## Ionisation energy, electron affinity and band gap across films with (110) faces

The table lists the ionisation energy, electron affinity and band gap of 12 films with (110) faces, all calculated with HSE06 in VASP. Structures used here come from earlier relaxations with PBEsol.

| crystal | crystal structure | film | ionisation energy (eV) | electron affinity (eV) | band gap (eV) |
|---|---|---|---|---|---|
| CsCl(110) | rock salt | 7.3 Å | 6.3 | 1.2 | 5.1 |
| AlAs(110) | zinc blende | 16.1 Å | 5.8 | 4.1 | 1.7 |
| LiAlH4(110) | P-43m | 5.7 Å | 7.9 | 2.1 | 5.8 |
| PbTe(110) | rock salt | 4.6 Å | 5.0 | 3.4 | 1.6 |
| YAl2N3(110) | Cmc2_1 | 15.0 Å | 4.5 | 1.4 | 3.0 |
| Zn2TeSe(110) | – | 8 Å, Te at the surface | 5.5 | 2.9 | 2.6 |
| GaSb(110) | zinc blende | 8.6 Å | 4.9 | 3.7 | 1.2 |
| CsF(110) | rock salt | 12.8 Å | 6.5 | 0.8 | 5.7 |
| GaN(110) | – | 8 Å, Ga at the surface | 5.0 | 4.8 | 0.2 |
| Na2Mg2SbAs(110) | Pmma | 4.5 Å | 4.1 | 2.5 | 1.6 |
| BiVO4(110) | I4_1/amd | 5.2 Å | 8.8 | 4.1 | 4.8 |
| ZrNF(110) | half-Heusler | 7.3 Å | 6.0 | 1.5 | 4.4 |

BiVO4(110) reaches the highest ionisation energy in the table (8.8 eV), while Na2Mg2SbAs(110) has the lowest (4.1 eV). The table shows a tendency for the ionisation energy to rise along with the band gap. Compare YAl2N3(110) and PbTe(110): the band gap is 3.0 eV for YAl2N3(110) and 1.6 eV for PbTe(110), while the ionisation energy is 4.5 eV and 5.0 eV. Against the tendency, the ionisation energy of YAl2N3(110) is lower.